Point defects in crystals that contain copper compared by maximum atomic spin moment, defect formation energy and maximum gap near the Fermi level

Collected below are 9 point defects in crystals that contain copper and their maximum atomic spin moment, defect formation energy and maximum gap near the Fermi level, each value the result of a PBEsol calculation in Quantum ESPRESSO.

```
crystal,crystal structure,defect,max. spin moment of an atom (μB),defect formation energy (eV),max. gap near the Fermi level (eV)
GaCuW2O8,P2,"H interstitial, cell of 25 atoms",0.277,0.544,0.28
AlGaCu2O4,P-3m1,"Al vacancy, cell of 31 atoms",0.227,9.446,1.00
KCuO,I4/mmm,"Cu interstitial, cell of 37 atoms",0.113,2.100,0.54
GaCuI4,I-4,"Ga vacancy, cell of 29 atoms",0.101,3.164,1.27
ScGaCu2O4,P-3m1,"Ga vacancy, cell of 31 atoms",0.216,6.580,1.69
GaInCu2O4,P-3m1,"In vacancy, cell of 31 atoms",0.218,5.593,0.45
Al2CuO4,Imma,"Cu-on-Al antisite (6-fold site), cell of 28 atoms",0.777,6.763,1.79
CuCrO2,C2/m,"O vacancy, cell of 31 atoms",2.256,4.564,0.78
Na3CuO2,Ibam,"Na vacancy (4-fold site), cell of 23 atoms",0.243,1.379,1.34
```

Looking at maximum atomic spin moment alone, the O vacancy in CuCrO2 leads with 2.256 μB, and the Ga vacancy in GaCuI4 trails with 0.101 μB. No clear pattern links maximum atomic spin moment and defect formation energy among these crystals. The defects are taken as neutral, with energies for atoms exchanged with the pure elements.